## Computed mean nearest-neighbour distance and surface energy of films that contain carbon

Calculations with MACE-MPA-0, run in MACE, gave the mean nearest-neighbour distance and surface energy of 8 films that contain carbon, which are listed in the table.

```json
[
  {"crystal": "SrCO3(001)", "crystal structure": "Pnma", "film": "8.5 Å", "mean nearest-neighbour distance (Å)": 1.54, "surface energy (J/m²)": 0.75},
  {"crystal": "VGaC2(10-10)", "crystal structure": "P6_3mc", "film": "11.4 Å", "mean nearest-neighbour distance (Å)": 1.90, "surface energy (J/m²)": 1.46},
  {"crystal": "TaSiC2(11-20)", "crystal structure": "P6_3mc", "film": "8.0 Å", "mean nearest-neighbour distance (Å)": 1.90, "surface energy (J/m²)": 1.69},
  {"crystal": "CrC(11-20)", "crystal structure": "WC type", "film": "4.0 Å", "mean nearest-neighbour distance (Å)": 1.94, "surface energy (J/m²)": 3.11},
  {"crystal": "VAlC2(10-10)", "crystal structure": "P6_3mc", "film": "8.6 Å", "mean nearest-neighbour distance (Å)": 1.94, "surface energy (J/m²)": 1.68},
  {"crystal": "TiTaC2(10-10)", "crystal structure": "R-3m", "film": "4.5 Å", "mean nearest-neighbour distance (Å)": 2.03, "surface energy (J/m²)": 3.69},
  {"crystal": "TaNbC2(11-20)", "crystal structure": "P-6m2", "film": "7.6 Å", "mean nearest-neighbour distance (Å)": 2.17, "surface energy (J/m²)": 2.22},
  {"crystal": "HfTa2C3(010)", "crystal structure": "Immm", "film": "6.7 Å", "mean nearest-neighbour distance (Å)": 2.20, "surface energy (J/m²)": 2.01}
]
```

On the whole, the surface energy was higher where the mean nearest-neighbour distance was larger, although the tendency was not strict. Against this tendency, HfTa2C3(010) had a larger mean nearest-neighbour distance than CrC(11-20) (2.20 Å against 1.94 Å) but a surface energy that was lower (2.01 J/m² against 3.11 J/m²).